**A table of band gaps for crystals with the wurtzite structure**

We calculated the band gaps of 12 crystals with the wurtzite structure using PBEsol as implemented in GPAW. The table below collects the values. All crystal structures had been relaxed beforehand using r2SCAN. Unlike the other columns, the mean atomic mass required no calculation beyond the formula.

```
crystal  mean atomic mass (u)  band gap (eV)
BeO                      12.5           7.50
BN                       12.4           5.26
AlN                      20.5           4.13
ZnS                      48.7           2.07
AlP                      29.0           1.88
ZnSe                     72.2           1.24
AlSb                     74.4           0.96
ZnO                      40.7           0.68
GaAs                     72.3           0.45
PtS                     113.6           0.00
GaSb                     95.7           0.00
PtSi                    111.6           0.00
```

The mean atomic mass and the band gap tended to move in opposite directions in this table. Not every pair followed this tendency. ZnSe had the higher mean atomic mass (72.2 u against 40.7 u for ZnO), yet its band gap was larger: 1.24 eV against 0.68 eV. The series ZnO 0.68 eV, ZnS 2.07 eV, ZnSe 1.24 eV replaced one element by the next one down its group, but the band gap did not change in one direction only. Measured band gaps are usually larger than those calculated with PBEsol.